**Calculated electron affinity and minimum direct gap for films that contain sulfur**

This table covers 10 films that contain sulfur. Its columns give the electron affinity and minimum direct gap. The numbers come from HSE06 calculations run in VASP 6.6.1. Before these calculations, the structures were relaxed. The method used for that step was r2SCAN.

```
crystal           crystal structure    film  electron affinity (eV)  minimum direct gap (eV)
HfTiS4(010)                    Cmmm   8.4 Å                   5.484                     1.34
PtS(101)                   P4_2/mmc  12.1 Å                   4.706                     1.66
CuInS2(110)                   I-42d   5.8 Å                   3.988                     2.04
TlS(100)                     I4/mcm   7.7 Å                   4.170                     2.13
Cd2TeS(11-20)                   R3m   8.7 Å                   3.813                     2.25
Cd4Te2SeS(11-20)                R3m   6.6 Å                   3.692                     2.31
ZnIn4P4S(11-20)                 R3m   4.1 Å                   3.397                     2.56
InCdSbS(11-20)                  R3m   4.4 Å                   3.147                     2.64
ThSO(100)                    P4/nmm   7.9 Å                   2.333                     3.22
Zn4SeS3(11-20)                 P3m1   7.7 Å                   3.059                     3.66
```

Now compare the electron affinity with the minimum direct gap. Crystals with a larger electron affinity mostly have a smaller minimum direct gap. This is a tendency, not a strict rule. Not every crystal follows this trend. Compare TlS(100) with CuInS2(110). TlS(100) has the larger electron affinity of the two, 4.170 eV against 3.988 eV. Yet its minimum direct gap is larger, 2.13 eV against 2.04 eV. Which crystal has the largest minimum direct gap? The answer is Zn4SeS3(11-20), with 3.66 eV. The smallest minimum direct gap is found for HfTiS4(010), with 1.34 eV.